Listed here are the band gap and electron affinity of 10 films that contain zirconium, each value calculated with PBEsol in GPAW 26.7.0.

<table>
<tr><th>crystal</th><th>crystal structure</th><th>film</th><th>band gap (eV)</th><th>electron affinity (eV)</th></tr>
<tr><td>Zr3Sn2O10(100)</td><td>–</td><td>9 Å, Sn at the surface</td><td>0.5</td><td>5.102</td></tr>
<tr><td>ZrHfS4(010)</td><td>P2_1/c</td><td>9.4 Å</td><td>0.7</td><td>5.644</td></tr>
<tr><td>ZrCu2WO6(11-20)</td><td>R-3</td><td>10.4 Å</td><td>0.9</td><td>4.738</td></tr>
<tr><td>BaZrS3(001)</td><td>Pnma</td><td>13.9 Å</td><td>0.9</td><td>4.807</td></tr>
<tr><td>ZrGeO4(010)</td><td>Cmmm</td><td>6.7 Å</td><td>1.8</td><td>5.710</td></tr>
<tr><td>ZrSiO4(100)</td><td>I-4m2</td><td>9.3 Å</td><td>2.8</td><td>2.648</td></tr>
<tr><td>ZrZnO3(11-20)</td><td>R3c</td><td>10.6 Å</td><td>3.1</td><td>3.717</td></tr>
<tr><td>ZrTiO4(100)</td><td>C2</td><td>9.7 Å</td><td>3.1</td><td>4.534</td></tr>
<tr><td>ZrO2(001)</td><td>P2_1/c</td><td>10.4 Å</td><td>3.5</td><td>3.533</td></tr>
<tr><td>ZrHfO4(010)</td><td>P2_1/m</td><td>6.9 Å</td><td>4.3</td><td>2.591</td></tr>
</table>

As a rule, the electron affinity falls as the band gap rises in this table, though not in every case. I note ZrGeO4(010) and Zr3Sn2O10(100) as one departure from the rule. The band gap of ZrGeO4(010) (1.8 eV) is larger than that of Zr3Sn2O10(100) (0.5 eV), and still its electron affinity, 5.710 eV, is larger than 5.102 eV.